What follows is a table of 8 films that contain arsenic. For each, the electron affinity and ionisation energy come from calculations with HSE06, carried out in VASP 6.6.1. Before these calculations, each structure was relaxed with another method, PBE.

| crystal | crystal structure | film | electron affinity (eV) | ionisation energy (eV) |
|---|---|---|---|---|
| TaAs(100) | I4_1md | 3.5 Å | 4.6 | 5.14 |
| AlInSbAs(11-20) | R3m | 6.6 Å | 4.4 | 5.35 |
| AlAs(110) | zinc blende | 22.3 Å | 4.1 | 5.78 |
| Mg2As2O7(110) | C2/m | 5.2 Å | 4.0 | 8.98 |
| Al4InAs2P3(010) | Cm | 8.0 Å | 3.9 | 5.96 |
| AlInAsP(11-20) | R3m | 12.4 Å | 3.8 | 5.50 |
| AlGaSbAs(11-20) | P3m1 | 4.2 Å | 3.5 | 5.84 |
| BaCd2As2(10-11) | P-3m1 | 10.6 Å | 2.8 | 4.07 |

There is no evident pattern connecting the electron affinity with the ionisation energy among these crystals.